Calculated mean nearest-neighbour distance, elastic constant C13 and elastic constant C11 for crystals that contain oxygen

Here we turn to 11 crystals that contain oxygen. Their mean nearest-neighbour distance, elastic constant C13 and elastic constant C11, as calculated with CHGNet 0.3.0 in the chgnet package, are listed in the table that follows. We should add that the mean atomic mass does not come from the calculations, since it is fixed by the chemical formula alone.

```
crystal	mean atomic mass (u)	mean nearest-neighbour distance (Å)	C13 (GPa)	C11 (GPa)
WSiO4 (P-42_1m)	46.0	1.83	165.26	270
Ga2O3 (R-3c)	37.5	1.95	124.29	311
Fe3SbO7 (R3m)	36.5	1.91	77.89	126
Sr2MnSnO6 (P4/mmm)	44.5	2.12	76.43	214
Sr2HfMnO6 (P4/mmm)	50.5	2.12	72.32	236
MgCd2O3 (P3m1)	49.5	2.11	71.59	111
Bi2SO2 (I4/mmm)	96.4	2.51	68.33	145
Bi2TeO2 (I4/mmm)	115.5	2.58	54.04	100
Bi2SeO2 (I4/mmm)	105.8	2.54	51.20	110
NiBiO3 (R3m)	63.1	2.00	45.66	148
RbKPt2O3 (R-3m)	80.4	2.29	-2.61	81
```

The elastic constant C11 is highest for Ga2O3, where it reaches 311 GPa, and lowest for RbKPt2O3, where it comes to 81 GPa. The table suggests that the elastic constant C13 generally follows the elastic constant C11: crystals whose elastic constant C11 is higher mostly have an elastic constant C13 that is higher too. Looking closely, NiBiO3 and MgCd2O3 do not fit the pattern. The elastic constant C11 is 148 GPa for NiBiO3 and 111 GPa for MgCd2O3, while the elastic constant C13 is 45.66 GPa for NiBiO3 and 71.59 GPa for MgCd2O3, so the elastic constant C13 of NiBiO3 is lower. Averaging over the 4 crystals that contain bismuth, we obtain an elastic constant C11 of 126 GPa, whereas the rest of the table gives 193 GPa. In the series Bi2SO2 145 GPa, Bi2SeO2 110 GPa, Bi2TeO2 100 GPa, only one element changes, moving down a group of the periodic table, and the elastic constant C11 falls at every step.